# Transverse speed of sound, elastic constant C33 and density of states near the Fermi level of crystals of two elements

This memo reports transverse speed of sound, elastic constant C33 and density of states near the Fermi level for 8 crystals of two elements. All values come from PBEsol calculations in SIESTA 5.4.2.

\begin{tabular}{lrrr}
\hline
crystal & transverse speed of sound (km/s) & C33 (GPa) & DOS within 0.2 eV of the Fermi level (states/eV per atom) \\
\hline
WSi2 (I4/mmm) & 4.475 & 549.14 & 0.082 \\
WP (WC type) & 3.477 & 551.92 & 0.376 \\
WN (WC type) & 3.378 & 759.93 & 0.499 \\
WGe (WC type) & 2.747 & 345.66 & 0.286 \\
Al2Cd (CdI2 type) & 1.907 & 96.99 & 0.338 \\
CuO (wurtzite) & 1.675 & 282.64 & 1.093 \\
AuPt (R-3m) & 1.593 & 315.30 & 0.565 \\
PdTe (NiAs type) & 1.561 & 171.39 & 0.509 \\
\hline
\end{tabular}

In general, where the elastic constant C33 is higher, the transverse speed of sound is higher too. The trend fails for WN against WSi2: WN leads in elastic constant C33 (759.93 GPa against 549.14 GPa), but its transverse speed of sound is lower (3.378 km/s against 4.475 km/s). For the 4 crystals that contain tungsten, the transverse speed of sound averages 3.519 km/s. The rest average 1.684 km/s.